The formation energy, minimum optical phonon frequency and bulk modulus of crystals that contain indium from calculation

For each of 11 crystals that contain indium, the table gives the formation energy, minimum optical phonon frequency and bulk modulus as calculated with SevenNet-0 in SevenNet.

| crystal | structure | formation energy (eV/atom) | min. optical phonon at Γ (cm⁻¹) | bulk modulus (GPa) |
|---|---|---|---|---|
| LaNbInC | P6_3mc | -0.33 | 38 | 79 |
| InAuTeSe | R3m | -0.28 | 18 | 24 |
| ErNbInC | P6_3mc | -0.49 | 33 | 116 |
| Sc6InN7 | C2/m | -1.66 | 129 | 189 |
| GaIn2As2P | Imm2 | -0.26 | 55 | 52 |
| Al2Ga3InSb6 | P3m1 | -0.15 | 24 | 42 |
| AlGa2In2As5 | R3m | -0.31 | 31 | 51 |
| In4CdSb4S | R3m | -0.20 | 22 | 37 |
| KInIr | half-Heusler | 0.49 | 100 | 42 |
| Lu3InO6 | Pm | -3.10 | 69 | 145 |
| Ga5InP6 | R3 | -0.38 | 75 | 72 |

Where the bulk modulus is higher, the formation energy is mostly lower. Al2Ga3InSb6 does not follow this: its bulk modulus is higher than that of InAuTeSe (42 GPa against 24 GPa), yet its formation energy is higher (-0.15 eV/atom against -0.28 eV/atom). The formation energy is highest for KInIr (0.49 eV/atom) and lowest for Lu3InO6 (-3.10 eV/atom).